Listed below are formation energy, band gap and mean nearest-neighbour distance of 16 crystals of space group C2/m. Every value was calculated with AM05 using SIESTA 5.4.2.

```
crystal     formation energy (eV/atom)  band gap (eV)  mean nearest-neighbour distance (Å)
MgBi2O6                          -0.96            0.0                               2.0626
Zn4Te2SeS                        -0.28            0.0                               2.6154
Ti5Te8                           -0.75            0.0                               2.7291
Ag2Au3Sn                         -0.05            0.0                               2.8375
TaNb3C2N2                        -1.01            0.0                               2.1824
Ta2Nb3N5                         -1.26            0.0                               2.1608
Ta2W3                            -0.08            0.0                               2.7469
TlBiTeSe                         -0.38            0.3                               3.0896
AlIn2Cu3O6                       -1.33            0.6                               1.9028
Li3Hg2SbO6                       -1.33            0.7                               2.1208
AgBiO2                           -0.69            1.0                               2.0975
AgSbO2                           -0.71            1.5                               2.0853
AgAsO2                           -0.60            1.8                               1.9370
Li3Zn2SbO6                       -1.71            2.4                               2.0782
MgV2O6                           -2.57            2.6                               1.7414
LaMg2NbO6                        -2.77            2.9                               2.0216
```

In the series AgAsO2 1.8 eV, AgSbO2 1.5 eV, AgBiO2 1.0 eV, one element is replaced by the next one down its group each time, and the band gap decreases at each step. The mean nearest-neighbour distance and the band gap tend to move in opposite directions: a crystal whose mean nearest-neighbour distance is larger usually has a smaller band gap. Compare TlBiTeSe with MgBi2O6: TlBiTeSe has the larger mean nearest-neighbour distance, 3.0896 Å against 2.0626 Å, and still its band gap (0.3 eV) is larger than that of MgBi2O6 (0.0 eV). MgBi2O6 and Li3Zn2SbO6 have nearly the same mean nearest-neighbour distance, 2.0626 Å and 2.0782 Å, yet clearly different values of band gap: 0.0 eV and 2.4 eV. With AM05, calculated band gaps usually come out smaller than measured values.